### Table of formation energy, effective hole mass and effective electron mass for crystals that contain selenium

The following table gives the formation energy, effective hole mass and effective electron mass of 20 crystals that contain selenium. The values are results of r2SCAN+rVV10 calculations carried out in VASP 6.6.1. Only the mean atomic mass is not a computed value. It is given by the formula of each crystal.

```
crystal       structure  formation energy (eV/atom)  hole mass (mₑ)  mean atomic mass (u)  electron mass (mₑ)
Sc2TeSe2            R3m                     -1.7289            0.48                 75.09                0.51
ZrSeS              P3m1                     -1.7189            0.38                 67.42                0.62
HfSn2Se3S3           Cm                     -0.8670            0.51                 83.22                0.70
MgZn8CdSe10          Pm                     -0.8609            0.34                 72.47                0.13
WMoSe2S2          P-6m2                     -0.8203            0.78                 83.64                0.59
Pb2SeS           P4/nmm                     -0.6895            0.14                131.36                0.16
GaInSe3             R3m                     -0.6674            0.69                 84.29                0.12
Pb4TeSeS2            Pm                     -0.6025            0.20                137.44                0.45
ZnPbSe2              Cm                     -0.5391            0.33                107.63                0.18
In2TeSe             R3m                     -0.5264            0.15                109.05                0.09
MoTeSe            P-6m2                     -0.4947            0.99                100.84                0.65
Mo4Te5Se2S           Cm                     -0.4725            1.38                100.98                0.88
ZnSnSe2           P-6m2                     -0.4359            0.42                 85.51                0.58
HgPbSe2              Cm                     -0.3098            0.49                141.43                0.52
Ge2Sn2TeSe2S         Pm                     -0.3058            0.47                 87.54                0.25
Ge2SeS           P2_1/c                     -0.2648            0.99                 64.07                0.27
Ag2WSe4           I-42m                     -0.2357            0.69                102.21                1.23
Ge2TeSe          Pmc2_1                     -0.0929            0.47                 87.96                0.22
AsPTe2Se            R3m                      0.0508            0.24                 88.01                0.11
Se2C               Pa-3                      0.6787            1.17                 56.65                1.75
```

Of the crystals in the table, Se2C has the largest effective electron mass, at 1.75 mₑ, and In2TeSe the smallest, at 0.09 mₑ. Sorting the table by effective electron mass shows the effective hole mass increasing for the most part. The tendency fails for ZrSeS relative to GaInSe3: the effective electron mass is larger for ZrSeS (0.62 mₑ, as against 0.12 mₑ), whereas the effective hole mass is smaller (0.38 mₑ, as against 0.69 mₑ).